The table lists 12 crystals that contain antimony together with their volume per atom and minimum direct gap, calculated with r2SCAN in GPAW 26.7.0.

| crystal | structure | volume per atom (Å³) | minimum direct gap (eV) |
|---|---|---|---|
| Ga4SbAs3 | Amm2 | 24.3 | 0.18 |
| LiSbSe2 | Cm | 24.3 | 0.35 |
| YPtSb | half-Heusler | 23.8 | 0.52 |
| Al2GaSb2As | P3m1 | 26.9 | 0.66 |
| Al2SbP | R3m | 24.7 | 0.90 |
| Al4SbP3 | P-43m | 22.6 | 0.93 |
| Sb2O3 | P-3m1 | 14.1 | 0.95 |
| Ag3Bi2SbS6 | P-3m1 | 21.9 | 0.99 |
| YPdSb | half-Heusler | 23.7 | 1.16 |
| CsNa2Sb | Heusler | 32.9 | 1.39 |
| K2AuSbCl6 | Fm-3m | 29.7 | 1.69 |
| NaLi2Sb | Heusler | 19.8 | 2.38 |

Of all crystals listed, NaLi2Sb has the largest minimum direct gap (2.38 eV) and Ga4SbAs3 the smallest (0.18 eV). Within this table, the minimum direct gap and the volume per atom show no clear relation.